### Calculated density and lattice parameter a for crystals of space group I4_1/amd that contain aluminium

Calculated density and lattice parameter a for 9 crystals of space group I4_1/amd that contain aluminium are tabulated here. Method: PBE, program: Quantum ESPRESSO.

| crystal | density (g/cm³) | a (Å) |
|---|---|---|
| NbAl | 5.9 | 3.9408 |
| Al2Mo | 5.4 | 3.9000 |
| AlSb | 5.3 | 4.0864 |
| YAlN2 | 5.0 | 4.7403 |
| V2AlO4 | 4.5 | 5.8473 |
| ScAlN2 | 4.1 | 4.3949 |
| TiAl | 3.8 | 3.8561 |
| LiAlO2 | 3.4 | 3.9095 |
| Al | 2.3 | 5.2812 |

In this set, the lattice parameter a does not follow the density in any clear way.